## Computed band gap, surface energy and ionisation energy for films that contain tin

Table 1 lists the band gap, surface energy and ionisation energy of 11 films that contain tin. I calculated all values with PBE in VASP 6.6.1.

| crystal | crystal structure | film | band gap (eV) | surface energy (J/m²) | ionisation energy (eV) |
|---|---|---|---|---|---|
| SnPb4SeS4(100) | I4mm | 4.3 Å | 1.61 | 0.148 | 4.79 |
| La2NiSnO6(010) | P2_1/c | 11.6 Å | 0.82 | 0.982 | 4.90 |
| PtSnSe4(110) | Imma | 8.2 Å | 0.34 | 0.371 | 5.47 |
| HgSnPN(11-20) | P3m1 | 3.9 Å | 1.25 | 0.332 | 5.13 |
| GeSn4C3(11-20) | P3m1 | 7.5 Å | 0.34 | 0.797 | 4.57 |
| Ge2SnN4(010) | P2_1/m | 6.4 Å | 0.58 | 1.560 | 6.00 |
| Sn5Se3S2(11-20) | R-3m | 6.3 Å | 0.42 | 0.394 | 4.49 |
| CdSn2O3(100) | C2/m | 4.6 Å | 0.98 | 0.589 | 4.38 |
| HfSnS4(110) | Imma | 7.8 Å | 0.85 | 0.349 | 6.21 |
| SnPbSe2(100) | P4/nmm | 4.3 Å | 1.30 | 0.148 | 4.73 |
| Mg2Zn3SnSe3S3(10-10) | P31m | 6.0 Å | 1.37 | 0.286 | 4.96 |

I observe a general tendency for the band gap to be smaller in crystals whose surface energy is higher, with some exceptions. This does not hold for La2NiSnO6(010) and PtSnSe4(110). Although La2NiSnO6(010) has the higher surface energy (0.982 J/m² against 0.371 J/m²), its band gap (0.82 eV) is larger than that of PtSnSe4(110) (0.34 eV).